Calculated net spin moments per atom for crystals that contain oxygen

Below you'll find 8 crystals that contain oxygen with their net spin moments per atom. These are calculated values. The method was HSE06, run in VASP. The geometries come from an earlier relaxation with PBEsol. That is not the method behind the values here. The mean atomic mass column comes straight from the formula, not from any calculation.

| crystal | structure | net moment per atom (μB) | mean atomic mass (u) |
|---|---|---|---|
| NbVO4 | P2_1/m | 0.333 | 34.64 |
| Ca3VO4 | Pm-3m | 0.000 | 29.40 |
| LaEuVPO8 | I-4m2 | 0.500 | 41.73 |
| Fe3O4 | Fd-3m | 0.571 | 33.08 |
| LaEuP2O8 | I-4m2 | 0.500 | 40.07 |
| LiFeAsO4 | Pnma | 0.572 | 28.81 |
| LaFeO3 | cubic perovskite | 1.000 | 48.55 |
| Ba2MnCu2Se2O2 | I4/mmm | 0.553 | 71.85 |

Knowing the mean atomic mass of a crystal here tells you little about its net spin moment per atom.